Crystals of the Cu3Au type that contain zinc: minimum optical phonon frequency, Young's modulus and mean nearest-neighbour distance

This table lists the minimum optical phonon frequency, Young's modulus and mean nearest-neighbour distance of 8 crystals of the Cu3Au type that contain zinc, calculated with PET-OMAD-S in UPET.

```
crystal  min. optical phonon at Γ (cm⁻¹)  Young's modulus (GPa)  mean nearest-neighbour distance (Å)
ZnPt3                                111                  189.0                                2.738
NaZn3                                 68                   56.0                                2.872
ZnAg3                                107                  100.5                                2.822
TiZn3                                137                  125.0                                2.725
NbZn3                                134                  180.4                                2.742
VZn3                                 156                  175.2                                2.658
HfZn3                                107                  124.8                                2.820
Zn3Au                                 86                   65.4                                2.738
```

The minimum optical phonon frequency and the mean nearest-neighbour distance broadly move in opposite directions: where the minimum optical phonon frequency is higher, the mean nearest-neighbour distance is usually smaller. One case that departs from this is ZnAg3, whose minimum optical phonon frequency of 107 cm⁻¹ exceeds the 86 cm⁻¹ of Zn3Au, while its mean nearest-neighbour distance of 2.822 Å is larger than the 2.738 Å of Zn3Au.